## Calculated maximum gap near the Fermi level and maximum atomic spin moment of point defects in crystals that contain tantalum

The data cover 10 point defects in crystals that contain tantalum. Their maximum gap near the Fermi level and maximum atomic spin moment were computed in CP2K at the PBE level. The crystal structures had been relaxed with PBEsol before these calculations.

```
crystal	crystal structure	defect	max. gap near the Fermi level (eV)	max. spin moment of an atom (μB)
Y2TaNbO8	P1	P-doped, cell of 24 atoms	0.98	0.5
LaLuTa2O8	C2	La-on-Ta antisite (site 1 of 2), cell of 24 atoms	3.20	0.5
ScTaO4	Cmmm	P-doped, −3% biaxial strain in the (100) plane, cell of 24 atoms	0.89	0.5
LaYTa2O8	P2	Ta interstitial, cell of 25 atoms	2.33	0.5
LaScTa2O8	Cm	P-doped, cell of 24 atoms	1.44	0.7
Ta2O5	C2/c	10% N	1.96	0.8
RbTaO3	C2/m	8.33% N	2.20	0.8
LuScTa2O8	P2	W-doped, cell of 24 atoms	3.12	0.8
Ba4Ta2O9	P6_3/m	Mo-doped, cell of 30 atoms	2.82	0.9
K2TaNbO6	P4/mmm	O interstitial, cell of 31 atoms	0.47	1.4
```

The largest maximum gap near the Fermi level in the table belongs to the La-on-Ta antisite in LaLuTa2O8, at 3.20 eV. The smallest belongs to the O interstitial in K2TaNbO6, at 0.47 eV. The maximum atomic spin moment and the maximum gap near the Fermi level show no clear relation in this table.